We look at 7 crystals of space group P3m1 that contain arsenic in this table. The lattice parameter a and density of states near the Fermi level were calculated with PBE+D3(BJ), using CP2K. The mean atomic mass is not a calculated result. It follows from the formula.

```
crystal      a (Å)  mean atomic mass (u)  DOS within 0.2 eV of the Fermi level (states/eV per atom)
In4Sb3As    4.5546                 112.4                                                        0.0
Hg2AsBr     4.1295                 139.0                                                        0.3
Hg2AsF      4.0924                 123.8                                                        0.3
In2BAs3     4.0216                  77.5                                                        0.1
GaInAsN     3.7829                  68.4                                                        0.1
Cu2AsBr     3.5785                  70.5                                                        0.3
AlGa3As2N2  3.5609                  51.8                                                        0.1
```

Crystals with a larger lattice parameter a tend to have a higher mean atomic mass as well. Compare In4Sb3As with Hg2AsBr. The lattice parameter a is 4.5546 Å for In4Sb3As and 4.1295 Å for Hg2AsBr. By the tendency, you would expect the opposite of what we find: the mean atomic mass of In4Sb3As is lower, 112.4 u against 139.0 u. The lattice parameter a spans a range from 3.5609 Å for AlGa3As2N2 to 4.5546 Å for In4Sb3As.